Table of substitution energy, distance to the site's neighbours and change in volume per atom for point defects in crystals that contain arsenic

The substitution energy, distance to the site's neighbours and change in volume per atom of 7 point defects in crystals that contain arsenic are given below. These values come from calculations with PBEsol in VASP.

| crystal | crystal structure | defect | substitution energy (eV) | mean distance to neighbours (Å) | change in volume (%) |
|---|---|---|---|---|---|
| Ga4AsN3 | P-43m | Al-doped, cell of 32 atoms | −1.26 | 2.035 | −0.4 |
| Ga4In2AsP5 | Cm | Hf-doped, cell of 24 atoms | 0.15 | 2.496 | 0.2 |
| SrPdPtAs2 | Cmme | Co-doped, cell of 30 atoms | 0.43 | 2.333 | −1.8 |
| AlGa2In2As5 | R3m | Sn-doped, cell of 30 atoms | 0.65 | 2.621 | 0.8 |
| AlGa2In3As6 | P-4m2 | Ge-doped, cell of 24 atoms | 1.08 | 2.533 | 0.1 |
| Ga2InAsP2 | P3m1 | N-doped, cell of 24 atoms | 1.35 | 2.091 | −3.9 |
| AlGaIn4As2P4 | C222 | Si-doped, cell of 24 atoms | 1.36 | 2.558 | −0.3 |

Next we compare the distance to the site's neighbours with the change in volume per atom. Crystals with a larger distance to the site's neighbours mostly have a larger change in volume per atom as well. An exception to the trend: Si-doped AlGaIn4As2P4 has a larger distance to the site's neighbours than Hf-doped Ga4In2AsP5 (2.558 Å against 2.496 Å), but a smaller change in volume per atom (−0.3 % against 0.2 %). Of the crystals in the table, 3 contain aluminium. Their average change in volume per atom is 0.2 %. For the remaining crystals the average is −1.5 %. Of all the crystals, Sn-doped AlGa2In2As5 has the largest change in volume per atom, with 0.8 %. At the other end stands N-doped Ga2InAsP2, with −3.9 %. All defects here carry no charge. The energies refer to exchange of atoms with the pure elements.